# A table of substitution energy and change in volume per atom for germanium-doped crystals

This table collects calculated substitution energy and change in volume per atom for 8 germanium-doped crystals, obtained with MACE-MPA-0 in MACE.

| crystal | crystal structure | defect | substitution energy (eV) | change in volume (%) |
|---|---|---|---|---|
| NaAlSi | P4/nmm | Ge-doped, cell of 24 atoms | -0.3 | 0.23 |
| GaIn2Te2Se | P3m1 | Ge-doped, cell of 24 atoms | 0.4 | 0.48 |
| AlP | zinc blende | Ge-doped, cell of 32 atoms | 1.8 | 1.17 |
| Si3Sn | P-3m1 | Ge-doped, cell of 32 atoms | -0.1 | 0.45 |
| CoNi3Si4 | R3 | Ge-doped, cell of 32 atoms | 0.7 | 1.01 |
| AlSb | wurtzite | Ge-doped, cell of 36 atoms | 0.8 | 0.03 |
| Ga2In5As7 | R3m | Ge-doped, cell of 42 atoms | 1.1 | 0.69 |
| Cu2ZnSnS4 | I-4 | Ge-doped, cell of 32 atoms | 1.8 | 2.04 |

On average, the substitution energy is 0.1 eV for the 3 crystals that contain silicon and 1.2 eV for the rest. The substitution energy and the change in volume per atom tend to rise together: a higher substitution energy usually goes with a larger change in volume per atom. Ge-doped AlSb goes against this tendency: its substitution energy is higher than that of Ge-doped GaIn2Te2Se (0.8 eV against 0.4 eV), yet its change in volume per atom is smaller (0.03 % against 0.48 %). Each defect is neutral, and its energy is calculated for atoms exchanged with the pure elements.